## Calculated maximum atomic spin moment, change in volume per atom and distance to the site's neighbours for point defects in crystals that contain cobalt

The maximum atomic spin moment, change in volume per atom and distance to the site's neighbours given below for 12 point defects in crystals that contain cobalt come from calculations with PBEsol in VASP 6.6.1.

```
crystal    crystal structure                      defect  max. spin moment of an atom (μB)  change in volume (%)  mean distance to neighbours (Å)
CoSe               NiAs type  Sb-doped, cell of 36 atoms                             0.772                   5.0                            2.659
CoPd                    P3m1                    6.25% Fe                             2.927                   0.2                            2.627
Co2Pd                  P-6m2                    12.5% Au                             1.878                   1.0                            2.627
CoNi                 WC type  Au-doped, cell of 36 atoms                             1.666                   1.9                            2.532
CoMoSi          half-Heusler                    12.5% Ru                             0.367                   1.9                            2.465
Co                       fcc                    12.5% Mn                             1.960                   0.3                            2.450
Fe9Co7                 Pm-3m                    11.1% Mn                             2.668                   0.0                            2.430
MnGaCo2              Heusler  Ge-doped, cell of 32 atoms                             2.747                   0.1                            2.420
YCo5                  P6/mmm                    3.33% Cu                             1.464                   0.2                            2.412
Fe2Co3Ag3               P4mm                      25% Ni                             2.867                  -0.5                            2.399
CoS2                    Pa-3                    12.5% Se                             0.776                   2.3                            2.319
LiCoO2                  R-3m  Zn-doped, cell of 28 atoms                             0.137                   2.1                            2.058
```

The maximum atomic spin moment and the change in volume per atom broadly move in opposite directions: a larger maximum atomic spin moment usually comes with a smaller change in volume per atom. CoPd with 6.25% Fe and Fe9Co7 with 11.1% Mn go against this tendency: with a maximum atomic spin moment of 2.927 μB, CoPd with 6.25% Fe exceeds Fe9Co7 with 11.1% Mn (2.668 μB) in this respect, yet its change in volume per atom, 0.2 %, is larger than that of Fe9Co7 with 11.1% Mn, 0.0 %. Sb-doped CoSe likewise breaks the pattern when set beside Zn-doped LiCoO2. With 0.772 μB, its maximum atomic spin moment is larger than the 0.137 μB of Zn-doped LiCoO2, but its change in volume per atom (5.0 %) is larger than that of Zn-doped LiCoO2 (2.1 %). Sb-doped CoSe and CoS2 with 12.5% Se differ little in maximum atomic spin moment, at 0.772 μB and 0.776 μB, but clearly in change in volume per atom, at 5.0 % and 2.3 %. The largest change in volume per atom in the table belongs to Sb-doped CoSe, at 5.0 %, while Fe2Co3Ag3 with 25% Ni has the smallest, at -0.5 %.